## Calculated volume per atom and formation energy of crystals of space group I-4m2 that contain platinum

Calculated values of volume per atom and formation energy are given below for 15 crystals of space group I-4m2 that contain platinum. All were obtained with PBEsol in VASP.

| crystal | volume per atom (Å³) | formation energy (eV/atom) |
|---|---|---|
| AlCuPt2 | 13.9 | -0.5504 |
| NiPtGe | 14.9 | -0.3149 |
| CoNi2Pt3Si3 | 14.2 | -0.1987 |
| Ni2PdPt | 12.7 | -0.0158 |
| HfCoPtSi2 | 14.3 | -0.8217 |
| Cu2PtRh | 13.0 | 0.0078 |
| ZrPtRuSi2 | 15.4 | -0.9172 |
| AlCu2Pt | 12.9 | -0.4901 |
| FeCoPt2 | 13.2 | -0.1167 |
| NiCu8Pt3 | 12.3 | -0.0944 |
| HfPtRuSi2 | 15.2 | -0.8338 |
| NiPtSi | 13.7 | -0.6335 |
| TiPtRuSi2 | 14.9 | -0.6702 |
| FePtB2 | 9.2 | -0.1465 |
| NaAgPtH4 | 11.2 | -0.1263 |

A higher formation energy mostly goes with a smaller volume per atom. The tendency does not hold for Cu2PtRh compared with FePtB2. With formation energy values of 0.0078 eV/atom and -0.1465 eV/atom, their volumes per atom are 13.0 Å³ and 9.2 Å³, so the volume per atom of Cu2PtRh is larger. Another exception is given by NiPtGe and NiPtSi. Although NiPtGe has a higher formation energy than NiPtSi, -0.3149 eV/atom versus -0.6335 eV/atom, a volume per atom of 14.9 Å³ is computed for it, which is larger than the 13.7 Å³ of NiPtSi. Values of the formation energy range from -0.9172 eV/atom for ZrPtRuSi2 to 0.0078 eV/atom for Cu2PtRh. If the table is divided, the 3 crystals that contain ruthenium give a mean formation energy of -0.8071 eV/atom, and the others give -0.2918 eV/atom. The series TiPtRuSi2 -0.6702 eV/atom, ZrPtRuSi2 -0.9172 eV/atom, HfPtRuSi2 -0.8338 eV/atom, in which one element is exchanged down its group, shows the formation energy rising at some steps and falling at others.

Some of the crystals considered exist only on paper. Calculations of this kind do not settle whether all of them can be made.